Net spin moment per atom, density of states near the Fermi level and degree of spin polarisation near the Fermi level of crystals of space group P6_3/mmc

These 7 crystals of space group P6_3/mmc are listed with their net spin moment per atom, density of states near the Fermi level and degree of spin polarisation near the Fermi level, which we calculated with PBEsol in VASP. Before these calculations, the structures had been relaxed with PBE. Mean atomic mass is read off the composition, so it is not a result of the runs.

| crystal | net moment per atom (μB) | mean atomic mass (u) | DOS within 0.2 eV of the Fermi level (states/eV per atom) | degree of spin polarisation (%) |
|---|---|---|---|---|
| Ni3Pd | 0.6 | 70.6 | 2.06 | 83.0 |
| BaVSe3 | 0.2 | 85.0 | 0.79 | 69.9 |
| FeGe | 1.0 | 64.2 | 1.08 | 58.4 |
| InCoNi | 0.3 | 77.5 | 1.29 | 47.4 |
| Fe3Ge | 1.6 | 60.0 | 0.68 | 30.8 |
| TiZnSn | 0.3 | 77.3 | 0.83 | 28.7 |
| Co3Mo | 0.2 | 68.2 | 0.79 | 9.8 |

As the mean atomic mass goes up, the net spin moment per atom mostly goes down. Take InCoNi and Co3Mo: the mean atomic mass is higher for InCoNi (77.5 u against 68.2 u), but the net spin moment per atom is larger (0.3 μB against 0.2 μB).